## Calculated mean nearest-neighbour distance, band gap and electron affinity of films that contain oxygen

The following values of mean nearest-neighbour distance, band gap and electron affinity were calculated for 19 films that contain oxygen with PBE, using VASP.

\begin{tabular}{lrrrrr}
\hline
crystal & crystal structure & film & mean nearest-neighbour distance (Å) & band gap (eV) & electron affinity (eV) \\
\hline
SnO2(100) & Pbcn & 9.6 Å & 2.039 & 1.0 & 6.87 \\
TiSiO4(010) & Cmmm & 9.5 Å & 1.836 & 0.6 & 6.77 \\
ZnBi2O6(001) & P4\_2/mnm & 5.0 Å & 1.994 & 0.4 & 6.24 \\
Si3GeO8(010) & Cmmm & 9.1 Å & 1.767 & 2.1 & 5.40 \\
Ga2O3(100) & – & 12 Å, Ga at the surface & 1.888 & 2.0 & 5.05 \\
SiO2(010) & – & 9 Å, O at the surface & 1.581 & 1.6 & 4.99 \\
Cd2SiO4(010) & Pbam & 9.7 Å & 1.929 & 0.6 & 4.65 \\
ScInO3(11-20) & R3c & 5.5 Å & 2.048 & 1.9 & 4.56 \\
AlGaO3(10-11) & R-3 & 16.3 Å & 1.861 & 2.5 & 4.52 \\
MgZn3O4(11-20) & P3m1 & 8.2 Å & 1.945 & 1.6 & 4.22 \\
TiSnPb2O6(100) & I4/m & 8.5 Å & 2.057 & 1.7 & 4.10 \\
MgZnO2(101) & I4\_1/amd & 7.7 Å & 2.034 & 1.4 & 4.05 \\
Mg2ZnCdO4(110) & P4mm & 11.1 Å & 2.107 & 0.9 & 3.80 \\
NbAlO4(001) & C2/m & 12.4 Å & 1.874 & 3.3 & 3.57 \\
Gd2O3(0001) & P-3m1 & 17.9 Å & 2.326 & 3.0 & 2.92 \\
HfO2(001) & P2\_1/c & 5.2 Å & 1.984 & 4.3 & 2.78 \\
LiTaO3(0001) & R-3 & 4.8 Å & 1.952 & 4.4 & 2.20 \\
YScO3(11-20) & P3m1 & 3.5 Å & 2.023 & 3.1 & 1.91 \\
Y2HfO5(001) & Cmcm & 5.4 Å & 2.076 & 2.5 & 1.53 \\
\hline
\end{tabular}

- Crystals with a larger band gap tend to have a smaller electron affinity.
- The tendency does not hold for Si3GeO8(010) and Mg2ZnCdO4(110). The band gap of Si3GeO8(010) is larger, 2.1 eV against 0.9 eV, but its electron affinity, 5.40 eV, is larger than that of Mg2ZnCdO4(110), 3.80 eV.
- Likewise, Ga2O3(100) has a larger band gap than MgZnO2(101) (2.0 eV and 1.4 eV, respectively), while the electron affinity of Ga2O3(100) (5.05 eV) is larger than that of MgZnO2(101) (4.05 eV).
- The largest band gap in the table belongs to LiTaO3(0001), at 4.4 eV. The smallest band gap belongs to ZnBi2O6(001), at 0.4 eV.
- The 4 crystals that contain zinc have a mean band gap of 1.1 eV, the others one of 2.3 eV.